The numbers in this table are calculated, not measured: maximum atomic spin moments for 12 crystals that contain aluminium, from BLYP runs in SIESTA. Before these calculations, all structures had been relaxed with PBE. Mean atomic mass comes straight from the formula, not from the calculations.

| crystal | structure | mean atomic mass (u) | max. spin moment of an atom (μB) |
|---|---|---|---|
| Al2CoIr | P4/mmm | 76 | 0.257 |
| Al2CoCu | P4/mmm | 44 | 0.415 |
| Al2CoNi | P4/mmm | 43 | 0.447 |
| TiAlCoNi | P4mm | 48 | 0.562 |
| TiAlP2 | P-4m2 | 34 | 0.693 |
| Al2CoPt | P4/mmm | 77 | 0.723 |
| TiAlSb2 | P-4m2 | 80 | 0.943 |
| AlCo2Ir | P4/mmm | 84 | 1.014 |
| VAlNi2O6 | R3 | 29 | 1.490 |
| AlCo5Ag6 | P3m1 | 81 | 1.755 |
| V3AlO6 | R3 | 28 | 1.855 |
| VMn2AlO6 | R3 | 28 | 4.066 |

VMn2AlO6 comes out with the largest maximum atomic spin moment, 4.066 μB. The smallest maximum atomic spin moment belongs to Al2CoIr, at 0.257 μB. Sorting by mean atomic mass leaves the maximum atomic spin moment column without any clear trend. Splitting the table: the 3 crystals that contain vanadium average 2.470 μB in maximum atomic spin moment, the rest 0.757 μB.

Calculations of this kind don't show whether all of these crystals can be made, and some exist only on paper.